Table: maximum shift of a host atom and defect formation energy of sodium interstitials

The table lists maximum shift of a host atom and defect formation energy for 6 sodium interstitials, calculated with PBE in VASP.

| crystal | crystal structure | defect | max. shift of a host atom (Å) | defect formation energy (eV) |
|---|---|---|---|---|
| NaLiTaNbO6 | C2 | Na interstitial, cell of 31 atoms | 0.19 | 0.49 |
| Na5CoSO2 | P4/mmm | Na interstitial, cell of 37 atoms | 0.15 | 0.91 |
| NaAlSi | Cmme | Na interstitial, −1% biaxial strain in the (110) plane, cell of 25 atoms | 0.41 | 1.21 |
| Na3I2Cl | P-3m1 | Na interstitial, cell of 25 atoms | 0.46 | 1.90 |
| Cs2NaYF6 | Fm-3m | Na interstitial, cell of 31 atoms | 0.71 | 3.08 |
| NaBr | R-3m | Na interstitial, +1.5% biaxial strain in the (111) plane, cell of 33 atoms | 0.52 | 5.19 |

In most cases a higher defect formation energy comes with a larger maximum shift of a host atom. The comparison between the Na interstitial in Na5CoSO2 and the Na interstitial in NaLiTaNbO6 breaks the pattern. The defect formation energy is 0.91 eV for the Na interstitial in Na5CoSO2 and 0.49 eV for the Na interstitial in NaLiTaNbO6, but the maximum shift of a host atom of the Na interstitial in Na5CoSO2, 0.15 Å, is smaller than the 0.19 Å found for the Na interstitial in NaLiTaNbO6. The maximum shift of a host atom ranges from 0.15 Å for the Na interstitial in Na5CoSO2 to 0.71 Å for the Na interstitial in Cs2NaYF6.